Young's modulus and elastic constant C11 across crystals of space group R-3m

The table lists Young's modulus and elastic constant C11 for 14 crystals of space group R-3m. All values were calculated with MACE-MPA-0 in MACE 0.3.16.

| crystal | Young's modulus (GPa) | C11 (GPa) |
|---|---|---|
| Mn2CdFe4Sn | 106.70 | 208.80 |
| CaHfAs2 | 121.17 | 136.23 |
| SrMgS2 | 82.46 | 96.89 |
| LaZnPO | 125.83 | 161.97 |
| Hf2Al3Ir | 206.30 | 240.76 |
| Co4NiSi10 | 183.85 | 305.87 |
| FeNi4Au2 | 151.69 | 265.48 |
| Mg4SnO5 | 146.63 | 248.98 |
| Zr3Ta5C8 | 536.05 | 615.28 |
| MgGa2P2 | 90.60 | 127.41 |
| Fe3Pd2 | 133.49 | 243.14 |
| Al2Au3Pd3 | 35.50 | 172.63 |
| ZrV4N5 | 249.81 | 332.37 |
| MgMn2GaNi4 | 117.80 | 254.37 |

As a rule, a higher Young's modulus comes with a higher elastic constant C11. The rule is not strict. Hf2Al3Ir and MgMn2GaNi4 are one exception. The Young's modulus of Hf2Al3Ir is higher (206.30 GPa against 117.80 GPa). But its elastic constant C11 is lower (240.76 GPa against 254.37 GPa). The highest Young's modulus in the table belongs to Zr3Ta5C8. The lowest belongs to Al2Au3Pd3.